### Computed shear modulus, formation energy, mean nearest-neighbour distance and Debye temperature for crystals that contain nickel

Listed below are 16 crystals that contain nickel with their shear modulus, formation energy, mean nearest-neighbour distance and Debye temperature, all calculated with SevenNet-l3i5 using SevenNet.

| crystal | shear modulus (GPa) | formation energy (eV/atom) | mean nearest-neighbour distance (Å) | elastic Debye temperature (K) |
|---|---|---|---|---|
| Sr2NiCuP2 (P-6m2) | 34.7 | -0.8410 | 2.6104 | 324 |
| Co2NiMoSi8 (R3m) | 30.5 | -0.3987 | 2.3233 | 347 |
| FeNi2Pt (R-3m) | 74.1 | 0.0272 | 2.4858 | 354 |
| ZnCdNiSn (P3m1) | 15.3 | -0.0688 | 2.5586 | 178 |
| AlCoNi (half-Heusler) | 29.1 | -0.1017 | 2.3528 | 313 |
| Ni6Pd2Si3Ge (Pm) | 36.4 | -0.5079 | 2.3251 | 308 |
| Al5Ni (P4/mmm) | 28.1 | -0.2512 | 2.6470 | 381 |
| FeNiRu2Si8 (R3m) | 21.0 | -0.4100 | 2.3500 | 278 |
| Co3NiCu4 (Pm) | 68.1 | 0.0739 | 2.4789 | 410 |
| Ga2NiSe2S2 (C2) | 17.5 | -0.4945 | 2.2925 | 233 |
| NiPd (Imma) | 63.5 | 0.0461 | 2.6344 | 350 |
| FeCoNi6 (P4/mmm) | 84.9 | -0.0310 | 2.4810 | 464 |
| NdCoNi2B4 (Pm) | 74.3 | -0.2598 | 2.0201 | 490 |
| Ni3PdSi4 (Pm) | 43.4 | -0.5054 | 2.3134 | 374 |
| NiPd3Pt2Si3 (Amm2) | 37.5 | -0.7059 | 2.4157 | 256 |
| Mn2CoNi (P2/m) | 134.1 | 0.0508 | 2.4481 | 586 |

Crystals with a higher Debye temperature tend to have a higher shear modulus. Al5Ni has a higher Debye temperature than NiPd3Pt2Si3, 381 K against 256 K. Its shear modulus is nevertheless lower, 28.1 GPa against 37.5 GPa. Among these crystals, the shear modulus is highest for Mn2CoNi (134.1 GPa) and lowest for ZnCdNiSn (15.3 GPa).